Computed values of maximum atomic spin moment, band gap on the k-point mesh and volume per atom across crystals that contain cadmium

The table below lists the maximum atomic spin moment, band gap on the k-point mesh and volume per atom of 8 crystals that contain cadmium, calculated with PBE+U in VASP 6.6.1. A gap below 0.1 eV counts as zero. The mean atomic mass listed in the table is not a result of the calculations but follows directly from the chemical formula.

```
crystal      structure  max. spin moment of an atom (μB)  mean atomic mass (u)  gap on the k-point mesh (eV)  volume per atom (Å³)
Gd5CdPd2        I4/mcm                               7.1                   139                          0.00                  27.2
Gd6CdPd7           R-3                               7.0                   129                          0.00                  22.1
Eu2Cd2SiP         Pmmn                               6.8                    98                          0.00                  25.2
Gd2Cd6Si3        P-62m                               6.9                    98                          0.00                  22.2
Cs4CdCo3F12         C2                               2.8                    52                          3.14                  17.9
Cd3FeCoO6         R-3c                               4.2                    50                          0.74                  12.7
Eu2CdB6O12         R-3                               6.7                    32                          1.95                  12.0
Cr2Al2CdO7        C2/c                               2.9                    32                          1.87                  13.3
```

With a maximum atomic spin moment of 6.8 μB, Eu2Cd2SiP is close to Eu2CdB6O12 (6.7 μB). Their band gaps on the k-point mesh, however, are clearly different: 0.00 eV for Eu2Cd2SiP and 1.95 eV for Eu2CdB6O12. In general, the band gap on the k-point mesh is smaller where the maximum atomic spin moment is larger, with some exceptions. Not every pair follows the trend, however. Eu2CdB6O12 has a larger maximum atomic spin moment than Cd3FeCoO6, with 6.7 μB compared with 4.2 μB, but its band gap on the k-point mesh of 1.95 eV is larger than the 0.74 eV of Cd3FeCoO6. Dividing the table into the 3 crystals that contain gadolinium and the remainder gives mean band gaps on the k-point mesh of 0.00 eV and 1.54 eV, respectively.